Calculated minimum direct gaps of crystals that contain arsenic

For 14 crystals that contain arsenic, the minimum direct gaps were calculated with LDA using GPAW 26.7.0, and the results are given below. Relaxed structures from PBEsol served as input for the calculations reported here. The column for the mean atomic mass is derived from the chemical formula of each crystal.

\begin{tabular}{lrr}
\hline
crystal & minimum direct gap (eV) & mean atomic mass (u) \\
\hline
PtAs2 (Pa-3) & 0.9 & 114.97 \\
Al2InSb2As (Imm2) & 0.6 & 81.20 \\
AlGaInAs3 (Imm2) & 0.3 & 72.72 \\
BeSnAs2 (I-42d) & 0.8 & 69.39 \\
Ga3As2P (I-4m2) & 0.7 & 65.00 \\
Ga3As2P (Pmm2) & 0.7 & 65.00 \\
Al2SbAs (P3m1) & 0.2 & 62.66 \\
Ga2AsP (F-43m) & 0.9 & 61.34 \\
CsHgAs3O6 (R3) & 1.8 & 59.48 \\
AlGa2As2P (Imm2) & 1.2 & 57.87 \\
Ga6AsP5 (P3m1) & 1.3 & 54.01 \\
Al4Ga3As5P2 (Cm) & 1.4 & 53.83 \\
Al2AsP (Pmn2\_1) & 1.6 & 39.96 \\
As2O5 (Fdd2) & 2.1 & 32.83 \\
\hline
\end{tabular}

Crystals with a larger minimum direct gap tend to have a lower mean atomic mass. An exception to this tendency is PtAs2: its minimum direct gap is larger than that of Al2SbAs (0.9 eV against 0.2 eV), yet its mean atomic mass is higher (114.97 u against 62.66 u).

Calculations like these leave open whether all of the crystals can be made, and some of them exist only on paper.